**Mean nearest-neighbour distance and formation energy across crystals of four elements**

The mean nearest-neighbour distance and formation energy below are computed values. We got them with PET-MAD-S 1.6 in UPET, for 13 crystals of four elements.

| crystal | structure | mean nearest-neighbour distance (Å) | formation energy (eV/atom) |
|---|---|---|---|
| Ba2NbSbSe6 | P-3m1 | 2.81 | -1.2640 |
| Li4CuAuSb2 | R3m | 2.75 | -0.5245 |
| NaLaAl2Ge2 | Pmm2 | 2.73 | -0.4416 |
| Mg2CdTe2Se | P3m1 | 2.70 | -1.0205 |
| Ba2BiSbS6 | C2/m | 2.66 | -1.1648 |
| GaIn5Sb3As3 | Cm | 2.66 | -0.2776 |
| KTiPBr2 | P-6m2 | 2.64 | -1.2868 |
| Mg3TeSeS | Imm2 | 2.57 | -1.3810 |
| Hf3Ru3As2P | P-6 | 2.54 | -0.9501 |
| Al3GaSb3N | Cm | 2.29 | -0.1747 |
| ZrHfNb2N4 | I-4m2 | 2.24 | -1.5393 |
| AlGaPN | Pc | 2.04 | -0.5632 |
| Al3In3PN5 | P3m1 | 2.00 | -0.6114 |

Sort by the mean nearest-neighbour distance and look at the formation energy. It jumps around. No clear relation.